Calculations with SevenNet-0, run in SevenNet, gave the minimum optical phonon frequency, maximum zone-centre phonon frequency without LO shift, Debye temperature and volume per atom of 13 crystals of space group C2/m, which are listed in the table.

| crystal | min. optical phonon at Γ (cm⁻¹) | max. phonon at Γ, no LO shift (cm⁻¹) | elastic Debye temperature (K) | volume per atom (Å³) |
|---|---|---|---|---|
| Sc3Al2N5 | −69.87 | 691 | 850.2 | 10.4 |
| Sr2ZrPbO6 | 47.37 | 681 | 407.9 | 14.9 |
| Ge2OF5 | −70.98 | 745 | 336.2 | 12.1 |
| Hf2NbGeO8 | −160.16 | 616 | 489.7 | 10.9 |
| SrCa4O5 | 124.11 | 433 | 560.8 | 14.8 |
| HfTa2V4N7 | 62.23 | 538 | 408.2 | 10.0 |
| ZrNbSi4 | 78.19 | 382 | 413.5 | 16.0 |
| ZrNbW2C4 | 40.40 | 579 | 386.4 | 11.3 |
| ZrHf3Ti2N6 | 94.90 | 489 | 492.4 | 11.2 |
| Zr2HfN3 | 88.51 | 475 | 476.2 | 12.1 |
| TaZn2N3 | 32.54 | 655 | 363.0 | 10.5 |
| Ca2ZrRuO6 | 59.74 | 721 | 502.6 | 12.7 |
| ScInO3 | 47.40 | 621 | 348.1 | 13.1 |

In this set, the maximum zone-centre phonon frequency without LO shift was highest for Ge2OF5, with 745 cm⁻¹, and lowest for ZrNbSi4, with 382 cm⁻¹. Across the table, the maximum zone-centre phonon frequency without LO shift was generally lower for crystals whose minimum optical phonon frequency was higher. Comparing Ca2ZrRuO6 with Hf2NbGeO8 went against the tendency: the minimum optical phonon frequency of Ca2ZrRuO6 was higher (59.74 cm⁻¹ against −160.16 cm⁻¹), yet its maximum zone-centre phonon frequency without LO shift was higher (721 cm⁻¹ against 616 cm⁻¹). We listed imaginary phonon frequencies as negative numbers in the table. A negative frequency therefore meant that the structure was not stable in this form.